For 14 crystals of two elements, the minimum direct gaps were calculated with revTPSS in VASP. The results are listed in the table below. The structures used here come from an earlier relaxation with PBEsol. The mean atomic masses are determined by the formulas, not by the calculations.

| crystal | structure | minimum direct gap (eV) | mean atomic mass (u) |
|---|---|---|---|
| Si9Sn | I-4m2 | 0.227 | 37 |
| NbO2 | I4_1/a | 0.497 | 42 |
| Si5Sn | Imm2 | 0.520 | 43 |
| AlAs | Pa-3 | 0.528 | 51 |
| Sb3N5 | Cmcm | 0.528 | 54 |
| FeSe2 | Pnnm | 1.085 | 71 |
| SnO2 | rutile | 1.096 | 50 |
| Si2C3 | R3m | 1.657 | 18 |
| GeO2 | rutile | 1.790 | 35 |
| Al2S3 | Cc | 3.203 | 30 |
| CaBr2 | Pnnm | 4.889 | 67 |
| CsCl | CsCl type | 5.496 | 84 |
| KF | rock salt | 6.659 | 29 |
| SiO2 | I4_1/amd | 7.016 | 20 |

The minimum direct gap ranges from 0.227 eV for Si9Sn to 7.016 eV for SiO2. The table shows no clear relation between mean atomic mass and minimum direct gap. The mean minimum direct gap is 0.614 eV for the 3 crystals that contain tin and 3.032 eV for all others.